Table of mean nearest-neighbour distance, energy above the bulk and layer spacing for sheets that contain tin

Below are 6 sheets that contain tin. The mean nearest-neighbour distance, energy above the bulk and layer spacing in the table come from MACE-MPA-0+D3(BJ) calculations run in MACE.

| crystal | form | mean nearest-neighbour distance (Å) | energy above the bulk (J/m²) | layer spacing (Å) |
|---|---|---|---|---|
| HfSn3S8 | 2 layers | 2.5634 | 0.4 | 5.62 |
| SnS2 | 5 layers | 2.5762 | 0.4 | 5.72 |
| Hf2Sn2Se3S5 | 2 layers | 2.5838 | 0.4 | 5.70 |
| HfSnSe2S2 | 2 layers | 2.6013 | 0.4 | 5.84 |
| ZnSnTe2 | 2 layers | 2.6971 | 0.4 | 8.07 |
| SnSe2 | 5 layers | 2.7214 | 0.4 | 6.12 |

There is a tendency for the layer spacing to be larger where the mean nearest-neighbour distance is larger. Compare Hf2Sn2Se3S5 with SnS2: at 2.5838 Å against 2.5762 Å, the mean nearest-neighbour distance of Hf2Sn2Se3S5 is larger, while its layer spacing of 5.70 Å is smaller than the 5.72 Å of SnS2. HfSn3S8 sits at the low end with a mean nearest-neighbour distance of 2.5634 Å, and SnSe2 at the high end with 2.7214 Å.